Here we collect bulk modulus and mean nearest-neighbour distance of 6 crystals that contain caesium, each value calculated with PBE+D3 using VASP.

<table>
<tr><th>crystal</th><th>structure</th><th>bulk modulus (GPa)</th><th>mean nearest-neighbour distance (Å)</th></tr>
<tr><td>Cs3RbH4</td><td>Pm-3m</td><td>9</td><td>3.14</td></tr>
<tr><td>CsRb3H4</td><td>Pm-3m</td><td>10</td><td>3.05</td></tr>
<tr><td>CsPbCl3</td><td>cubic perovskite</td><td>27</td><td>3.07</td></tr>
<tr><td>CsCaCl3</td><td>cubic perovskite</td><td>28</td><td>2.94</td></tr>
<tr><td>CsHgCl3</td><td>cubic perovskite</td><td>33</td><td>2.91</td></tr>
<tr><td>CsCuCl3</td><td>cubic perovskite</td><td>38</td><td>2.69</td></tr>
</table>

For the mean nearest-neighbour distance, Cs3RbH4 leads the table with 3.14 Å, and CsCuCl3 comes last with 2.69 Å. We see a general tendency for a higher bulk modulus to go with a smaller mean nearest-neighbour distance. CsPbCl3 and CsRb3H4 do not fit the tendency. With the higher bulk modulus (27 GPa against 10 GPa), CsPbCl3 still has the larger mean nearest-neighbour distance (3.07 Å against 3.05 Å).